We calculated density and volume per atom for 17 crystals that contain zirconium. The method was PBEsol, and the program was VASP 6.6.1. The mean atomic mass column is derived from the formula alone.

| crystal | structure | density (g/cm³) | mean atomic mass (u) | volume per atom (Å³) |
|---|---|---|---|---|
| ZrAu | P4/mmm | 12.6 | 144.10 | 18.9 |
| ZrIrSi | Pnma | 10.9 | 103.84 | 15.8 |
| ZrIn | R-3m | 7.7 | 103.02 | 22.2 |
| ZrAg2 | fluorite | 7.7 | 102.32 | 22.2 |
| ZrAs2 | Pnma | 7.2 | 80.36 | 18.6 |
| ZrGe2 | P6/mmm | 7.1 | 78.83 | 18.6 |
| Zr2AgAs3 | P-3m1 | 7.0 | 85.85 | 20.3 |
| ZrC | Cmmm | 6.6 | 51.62 | 13.0 |
| ZrB | rock salt | 5.9 | 51.02 | 14.4 |
| ZrH | I-4m2 | 5.9 | 46.12 | 13.0 |
| ZrP2 | Pnma | 5.2 | 51.06 | 16.2 |
| ZrSi2 | Cmcm | 5.0 | 49.13 | 16.3 |
| Zr2Al3 | Fdd2 | 4.8 | 52.68 | 18.3 |
| ZrS2 | P-6m2 | 4.8 | 51.78 | 18.1 |
| ZrSeS | P3m1 | 4.7 | 67.42 | 23.6 |
| ZrB | zinc blende | 4.7 | 51.02 | 18.0 |
| ZrSnI6 | Fm-3m | 3.9 | 121.42 | 52.2 |

Where the volume per atom is larger, the mean atomic mass is usually higher too. One exception involves ZrSeS and ZrIrSi. Of the two, ZrSeS has the larger volume per atom, 23.6 Å³ to 15.8 Å³. Its mean atomic mass, at 67.42 u, is lower than the 103.84 u of ZrIrSi. ZrSi2 and ZrC are another exception. ZrSi2 has the larger volume per atom, at 16.3 Å³ against 13.0 Å³. Yet its mean atomic mass is lower, at 49.13 u against 51.62 u. With a volume per atom of 18.9 Å³, ZrAu nearly matches ZrGe2 at 18.6 Å³. The mean atomic mass is 144.10 u for ZrAu but 78.83 u for ZrGe2.